So what we're looking at is maximum gap near the Fermi level and defect formation energy for 16 point defects in crystals that contain selenium, all calculated with PBEsol in GPAW.

```
crystal      crystal structure                                                                    defect  max. gap near the Fermi level (eV)  defect formation energy (eV)
CdSe2                     Pa-3                                          O interstitial, cell of 25 atoms                                0.62                        −0.278
Sb4Se5S                      –                   S-on-Se antisite (site 1 of 3), sheet, cell of 20 atoms                                0.43                        −0.098
Zn2SeS                   P-4m2  Li interstitial, +2% biaxial strain in the (001) plane, cell of 33 atoms                                1.45                         0.603
InTlSe2                 I4/mcm                                       Tl-on-In antisite, cell of 32 atoms                                0.29                         0.953
MgAlGaSe4                  I-4                                         Mg interstitial, cell of 36 atoms                                1.85                         1.164
ZnHg2Te2Se                Imm2                        Se-on-Hg antisite (next to 4 Te), cell of 30 atoms                                0.21                         1.585
K2Ag2TeSe                 P4mm                                         Ag interstitial, cell of 25 atoms                                0.66                         1.697
NaBiSe2                    R3m                                         Se interstitial, cell of 33 atoms                                0.24                         1.763
Cd2SeS                    P3m1                                         Cd interstitial, cell of 37 atoms                                0.32                         1.813
MgAl2Se2S2              I4_1md                                         Se interstitial, cell of 29 atoms                                0.96                         1.891
CdHgSeS                   Pmm2                                        S-on-Hg antisite, cell of 32 atoms                                0.20                         2.099
Bi2Sb2Te5Se                  –               Bi vacancy (next to 2 Se and 4 Te), sheet, cell of 19 atoms                                0.21                         2.399
CaSe                 rock salt                                         Se interstitial, cell of 33 atoms                                1.73                         2.503
CdSe               zinc blende                                         Se interstitial, cell of 33 atoms                                0.25                         2.610
LaTlSe2                   R-3m                                       Se-on-Tl antisite, cell of 28 atoms                                1.00                         3.105
ZnSe               zinc blende                                       Zn-on-Se antisite, cell of 32 atoms                                1.24                         3.290
```

Knowing the maximum gap near the Fermi level of a crystal in this table doesn't really tell you much about its defect formation energy. For defect formation energy, the two ends are the Zn-on-Se antisite in ZnSe at 3.290 eV and the O interstitial in CdSe2 at −0.278 eV.